### Table of Poisson's ratio, transverse speed of sound and lattice parameter a: crystals of the Cu3Au type

Below are Poisson's ratio, transverse speed of sound and lattice parameter a of 13 crystals of the Cu3Au type, all computed with MEAM in LAMMPS.

```
crystal	Poisson's ratio	transverse speed of sound (km/s)	a (Å)
Al3Co	0.28	3.8	3.8085
Co3Ni	0.30	3.3	3.5301
FeNi3	0.28	3.3	3.5538
CoNi3	0.29	3.3	3.5290
TiNi3	0.30	3.1	3.6331
Ni3Cu	0.30	3.0	3.5444
Co3Cu	0.30	3.0	3.5710
MnNi3	0.32	2.9	3.5610
Ni3Pd	0.32	2.8	3.6447
CoCu3	0.31	2.7	3.6134
NiCu3	0.32	2.6	3.5907
NiPd3	0.37	2.2	3.8248
CuPd3	0.38	2.1	3.8072
```

The transverse speed of sound is highest for Al3Co, at 3.8 km/s, and lowest for CuPd3, at 2.1 km/s. As Poisson's ratio rises, transverse speed of sound mostly falls. Compare MnNi3 with CoCu3. With 0.32, MnNi3 has the higher Poisson's ratio (against 0.31), yet its transverse speed of sound of 2.9 km/s is higher than the 2.7 km/s of CoCu3. The 3 crystals that contain palladium have a mean transverse speed of sound of 2.4 km/s. The others average 3.1 km/s.